### The longitudinal speed of sound and volume per atom of crystals that contain silver

For 8 crystals that contain silver, we collect here the longitudinal speed of sound and volume per atom as calculated with N12 using VASP.

| crystal | structure | longitudinal speed of sound (km/s) | volume per atom (Å³) |
|---|---|---|---|
| LiGa2AgSe4 | I-4 | 3.78 | 23.84 |
| Mg2InAgSe4 | I-42m | 3.86 | 26.63 |
| AlAgSiS4 | I-4 | 4.66 | 21.54 |
| AlCd2AgSe4 | I-42m | 3.77 | 26.30 |
| Ca2InAgSe4 | I-42m | 3.30 | 30.96 |
| CaMgInAgSe4 | I-4 | 3.60 | 28.66 |
| Ag2HgSnTe3S | Cc | 3.06 | 31.01 |
| In3AgP2Te2 | P-4m2 | 3.84 | 28.87 |

Looking down the table, the crystals with a higher longitudinal speed of sound mostly show a smaller volume per atom. Mg2InAgSe4 does not fit this tendency: its longitudinal speed of sound is higher than that of LiGa2AgSe4 (3.86 km/s against 3.78 km/s), yet its volume per atom is larger (26.63 Å³ against 23.84 Å³). Likewise, the longitudinal speed of sound of In3AgP2Te2 (3.84 km/s) is higher than that of AlCd2AgSe4 (3.77 km/s), even though the volume per atom of In3AgP2Te2 is larger: 28.87 Å³ against 26.30 Å³. LiGa2AgSe4 and In3AgP2Te2 have nearly the same longitudinal speed of sound (3.78 km/s and 3.84 km/s), yet their volume per atom values differ clearly, at 23.84 Å³ and 28.87 Å³.

Whether each of these crystals can be made is not something calculations like these reveal. Some of them exist only on paper.